# Shear modulus, minimum optical phonon frequency and transverse speed of sound for a set of crystals that contain zinc

The table lists 14 crystals that contain zinc with their shear modulus, minimum optical phonon frequency and transverse speed of sound. We calculate all values with SevenNet-0 in SevenNet 0.13.0.

| crystal | structure | shear modulus (GPa) | min. optical phonon at Γ (cm⁻¹) | transverse speed of sound (km/s) |
|---|---|---|---|---|
| MgZnAl4O8 | F-43m | 88.8 | 189.1 | 4.734 |
| MgZr4ZnO10 | Amm2 | 49.2 | 65.5 | 3.288 |
| Zn2SiO4 | Cmmm | 47.9 | 80.8 | 3.006 |
| ZnIn4HgO8 | F-43m | 40.1 | 66.3 | 2.363 |
| MgZn4O5 | I-4m2 | 38.5 | 87.4 | 2.804 |
| HfZnO3 | R-3 | 32.8 | 98.7 | 2.003 |
| MgZn3Se4 | Pm-3m | 31.2 | 25.8 | 2.358 |
| Zn3HgO4 | P3m1 | 25.4 | 23.5 | 1.906 |
| ZnCuO2 | P-4m2 | 22.5 | 96.1 | 2.019 |
| ZnCd4HgS6 | Cm | 15.8 | 28.7 | 1.786 |
| ZnGaAgSe3 | Cm | 14.3 | 35.8 | 1.648 |
| Zn2InAgSe4 | I-42m | 14.1 | 41.1 | 1.630 |
| Zn2SiSnAs4 | Ama2 | 13.9 | 44.7 | 1.689 |
| ZnCd4Te4Se | R3m | 10.3 | 20.6 | 1.373 |

Crystals with a higher transverse speed of sound mostly have a higher shear modulus as well. ZnIn4HgO8 has a transverse speed of sound of 2.363 km/s and a shear modulus of 40.1 GPa. MgZn4O5 has a higher transverse speed of sound, 2.804 km/s. Its shear modulus, 38.5 GPa, is nonetheless lower. This pair goes against the trend.